### Films with (110) faces: mean nearest-neighbour distance and ionisation energy

Using VASP with PBEsol, we obtained the mean nearest-neighbour distance and ionisation energy of 13 films with (110) faces, listed in the table below.

\begin{tabular}{lrrrr}
\hline
crystal & crystal structure & film & mean nearest-neighbour distance (Å) & ionisation energy (eV) \\
\hline
SiGeO4(110) & C222\_1 & 10.0 Å & 1.66 & 8.1 \\
Mg2As2O7(110) & C2/m & 5.1 Å & 1.76 & 7.7 \\
In2Ge2O7(110) & C2/m & 10.5 Å & 1.83 & 7.4 \\
HfMoN2O2(110) & C2/m & 7.5 Å & 1.85 & 6.7 \\
HfTiO4(110) & I4\_1md & 9.4 Å & 1.89 & 7.6 \\
SiS2(110) & I-42d & 7.6 Å & 2.07 & 6.7 \\
ScAlN2(110) & P4/mmm & 12.9 Å & 2.09 & 3.7 \\
TiCoBi(110) & half-Heusler & 4.2 Å & 2.29 & 4.1 \\
CoMoSi(110) & half-Heusler & 7.8 Å & 2.30 & 4.9 \\
Sn2IF3(110) & Cmcm & 8.1 Å & 2.33 & 5.5 \\
AlAs(110) & – & 14 Å, As at the surface & 2.45 & 5.4 \\
InAgSe2(110) & I-42d & 6.4 Å & 2.55 & 5.6 \\
CsCl(110) & rock salt & 12.2 Å & 3.37 & 5.5 \\
\hline
\end{tabular}

As the ionisation energy grows, the mean nearest-neighbour distance tends to fall, though not in every case. InAgSe2(110) and ScAlN2(110) go against this tendency. InAgSe2(110) has the higher ionisation energy (5.6 eV against 3.7 eV), yet its mean nearest-neighbour distance, 2.55 Å, is larger than that of ScAlN2(110), 2.09 Å. At the top of the ionisation energy range stands SiGeO4(110) with 8.1 eV. At the bottom stands ScAlN2(110) with 3.7 eV. Averaged over the 5 crystals that contain oxygen, the ionisation energy is 7.5 eV. The remaining crystals average 5.2 eV.